Crystals of space group R-3m: linear thermal expansion coefficient at 300 K, mean nearest-neighbour distance, isotopically pure lattice thermal conductivity at 300 K and heat capacity at 300 K

UPET 0.3.1 calculations with PET-OMAD-S gave the linear thermal expansion coefficient at 300 K, mean nearest-neighbour distance, isotopically pure lattice thermal conductivity at 300 K and heat capacity at 300 K of the 9 crystals of space group R-3m set out in the table.

```
crystal,linear thermal expansion at 300 K (×10⁻⁶/K),mean nearest-neighbour distance (Å),"lattice thermal conductivity at 300 K, single isotopes (W/(m K))",isobaric heat capacity at 300 K (J/(K·mol of atoms))
LiAlO2,12.6,1.9614,20.39,17.65
LiCoO2,12.7,1.9503,28.72,18.37
GaCuO2,7.2,1.8791,16.30,19.65
K4BeP2,29.5,2.7199,1.06,23.74
KYS2,16.5,2.8399,4.66,23.87
RbLuSe2,16.3,2.9612,2.95,24.80
Ca2AsI,24.1,3.0000,1.78,24.85
RbBiS2,23.4,2.9492,1.86,24.95
YTlSe2,22.5,2.9504,1.24,25.28
```

The heat capacity at 300 K is highest for YTlSe2 (25.28 J/(K·mol of atoms)) and lowest for LiAlO2 (17.65 J/(K·mol of atoms)). On the whole, crystals with a larger mean nearest-neighbour distance also have a higher heat capacity at 300 K. The tendency is not without exceptions. It does not hold for LiAlO2 against GaCuO2: mean nearest-neighbour distance 1.9614 Å against 1.8791 Å, but heat capacity at 300 K 17.65 J/(K·mol of atoms) against 19.65 J/(K·mol of atoms), so the heat capacity at 300 K of LiAlO2 is lower. Taking only the 3 crystals that contain oxygen gives a mean heat capacity at 300 K of 18.56 J/(K·mol of atoms). The rest of the table gives 24.58 J/(K·mol of atoms).